Using FLEUR with PBE, I calculated the surface energy and density of states near the Fermi level of 11 films that contain molybdenum, as listed below.

| crystal | crystal structure | film | surface energy (J/m²) | DOS within 0.2 eV of the Fermi level (states/eV per atom) |
|---|---|---|---|---|
| NbMo2(0001) | CdI2 type | 5.6 Å | 3.083 | 1.26 |
| WMo3(110) | P4/mmm | 9.0 Å | 2.953 | 0.91 |
| IrMo(100) | Pmma | 13.4 Å | 2.495 | 0.77 |
| Ni4ReMo(100) | C2/m | 11.5 Å | 2.491 | 0.98 |
| TiMo(100) | Cmmm | 11.1 Å | 2.458 | 1.35 |
| MoP(11-20) | WC type | 14.6 Å | 2.396 | 0.71 |
| W2MoSi6(010) | Immm | 7.9 Å | 2.379 | 0.54 |
| WMo3Si8(010) | Immm | 11.8 Å | 2.362 | 0.39 |
| WMoSi4(100) | C2/m | 7.9 Å | 2.355 | 0.55 |
| MoSiGe(110) | I4mm | 11.6 Å | 1.910 | 0.58 |
| MoN(110) | I4/mmm | 8.0 Å | 1.619 | 0.51 |

TiMo(100) had the highest density of states near the Fermi level in the table (1.35 states/eV per atom), and WMo3Si8(010) had the lowest density of states near the Fermi level (0.39 states/eV per atom). Crystals with a higher density of states near the Fermi level mostly had a higher surface energy as well. TiMo(100) and WMo3(110) did not fit this. The density of states near the Fermi level of TiMo(100) was higher (1.35 states/eV per atom against 0.91 states/eV per atom), but its surface energy was lower, 2.458 J/m² against 2.953 J/m². MoSiGe(110) and W2MoSi6(010) broke the trend as well: MoSiGe(110) had the higher density of states near the Fermi level (0.58 states/eV per atom against 0.54 states/eV per atom), yet its surface energy was lower than that of W2MoSi6(010) (1.910 J/m² against 2.379 J/m²). For the 4 crystals that contain silicon, the density of states near the Fermi level averaged 0.52 states/eV per atom, compared with 0.93 states/eV per atom for the remaining ones.